Table: density and volume per atom of crystals with the antifluorite structure

Below: density and volume per atom for 10 crystals with the antifluorite structure, as calculated with PBE in VASP 6.6.1. The mean atomic mass was added from the formula and did not come from the calculations.

```
crystal,density (g/cm³),mean atomic mass (u),volume per atom (Å³)
Pt2S,13.91,140.7,16.80
Ta2H,14.35,121.0,14.00
Sn2As,5.86,104.1,29.49
Cu2W,10.64,103.6,16.18
Rb2Ag,2.73,92.9,56.58
In2S,4.67,87.2,31.03
K2Hf,2.44,85.6,58.28
Ge2As,5.36,73.4,22.75
Sc2Mo,4.51,62.0,22.82
Si2As,3.76,43.7,19.32
```

The table showed a tendency for the volume per atom to be smaller in crystals whose density was higher. Sn2As and Si2As were one exception. Although Sn2As had the higher density (5.86 g/cm³, against 3.76 g/cm³ for Si2As), its volume per atom of 29.49 Å³ was larger than the 19.32 Å³ of Si2As. The mean atomic mass of Sn2As was 104.1 u, that of Si2As 43.7 u. This higher mass outweighed the larger volume per atom of Sn2As, so Sn2As came out denser. Density being mean atomic mass over volume per atom, nothing else was needed to explain it. K2Hf came out with the largest volume per atom (58.28 Å³), while Ta2H had the smallest volume per atom (14.00 Å³). The series Si2As 19.32 Å³, Ge2As 22.75 Å³, Sn2As 29.49 Å³ showed the volume per atom rising at each step down the group.